For 13 crystals of three elements I ran HSE06 calculations in VASP to get the band gaps. The values are in the table. The crystal structures had been relaxed with PBE+D3(BJ) before these calculations. Mean atomic masses follow from the formulas alone.

```
crystal	structure	band gap (eV)	mean atomic mass (u)
W3MoTe8	Pmm2	1.086	139.02
PtSnTe4	P2/m	0.000	137.36
WTeS	P-3m1	0.641	114.50
TiPb9O11	P4	2.451	99.46
SnTeS	P3m1	0.000	92.79
HfTiBr8	P2	2.813	86.56
Sb4Se3S3	Cm	0.330	82.01
BiSb3S6	R3m	0.651	76.66
GeSn3O8	P2/m	3.429	46.40
CdH2O2	P3m1	2.744	29.28
AlCuF4	Cmmm	2.920	27.75
VOF3	Pnc2	3.503	24.79
ScB5N6	R32	3.672	15.25
```

Mean band gap: 0.406 eV over the 4 crystals that contain sulfur, 2.513 eV over all others. I see a tendency for the mean atomic mass to be lower where the band gap is larger. W3MoTe8 and SnTeS do not fit the trend: band gap 1.086 eV against 0.000 eV, yet mean atomic mass 139.02 u against 92.79 u, so the mean atomic mass of W3MoTe8 is higher.